## Mean nearest-neighbour distance and formation energy, computed for crystals that contain tantalum

This table covers 15 crystals that contain tantalum. Their mean nearest-neighbour distance and formation energy were calculated with r2SCAN using VASP.

| crystal | mean nearest-neighbour distance (Å) | formation energy (eV/atom) |
|---|---|---|
| Sr3Ta2O8 (R-3m) | 1.99 | −3.24 |
| TaNbAl2O8 (P2) | 1.89 | −3.19 |
| BaSrTa2O6 (P4/mmm) | 2.19 | −3.16 |
| TaNbAl2O8 (Immm) | 1.94 | −3.14 |
| Ba2TaInO6 (Fm-3m) | 2.20 | −3.01 |
| Na3Ta2NbB2O12 (Amm2) | 1.82 | −2.77 |
| TaNbN2 (Pmm2) | 2.22 | −1.37 |
| TaVCO (P-6m2) | 2.06 | −0.95 |
| TiTa2NbC4 (P2/m) | 2.21 | −0.84 |
| TaNb3As2N2 (Pmm2) | 2.40 | −0.72 |
| Zr2Ta5NbSi4 (Cmm2) | 2.63 | −0.64 |
| TaWSi3Ge (Cm) | 2.64 | −0.25 |
| TaNb2WMo (Amm2) | 2.76 | −0.09 |
| Ti2TaCo6 (C222) | 2.44 | −0.05 |
| TaAlCuAg (F-43m) | 2.72 | 0.24 |

The mean nearest-neighbour distance and the formation energy mostly rise together in this table. Against the trend, Sr3Ta2O8 combines a larger mean nearest-neighbour distance than Na3Ta2NbB2O12 (1.99 Å versus 1.82 Å) with a lower formation energy (−3.24 eV/atom versus −2.77 eV/atom). In the comparison of Ba2TaInO6 with TaVCO, too, the tendency does not hold. With 2.20 Å, Ba2TaInO6 has the larger mean nearest-neighbour distance of the two (TaVCO: 2.06 Å), yet its formation energy of −3.01 eV/atom is lower than the −0.95 eV/atom found for TaVCO. Split by whether they contain oxygen, the crystals give mean formation energies of −2.78 eV/atom for the 7 that do and −0.47 eV/atom for the others.